## Crystals that contain cobalt and their net spin moments per atom

Below are net spin moments per atom of 12 crystals that contain cobalt, calculated with PBE using GPAW 26.7.0. Before these calculations, all structures had been relaxed with PBEsol. The column of mean atomic mass is taken from the formulas alone.

```
crystal            net moment per atom (μB)  mean atomic mass (u)
Co3O4 (Fd-3m)                          0.43                  34.4
TiCo6Si6 (P6/mmm)                      0.00                  43.8
Al3CoCu2 (P4/mmm)                      0.08                  44.5
MnCoSi (Pnma)                          1.07                  47.3
GaCo3Cu4 (P3m1)                        0.60                  62.6
Co6NiPd (Pm)                           1.37                  64.8
CoRuSiGe (Pmn2_1)                      0.11                  65.2
TiTaNb2Co8 (P3m1)                      0.25                  73.8
AlCo4W (F-43m)                         0.21                  74.4
AlCoNiIr (Pmmm)                        0.37                  84.2
Co7Pd6Pt (P4/mmm)                      1.12                  89.0
CoAuAs (P-62m)                         0.32                 110.3
```

Sorting the table by mean atomic mass leaves the net spin moment per atom without any clear pattern.

Some of these crystals exist only on paper, and calculations like these cannot show which ones can be made.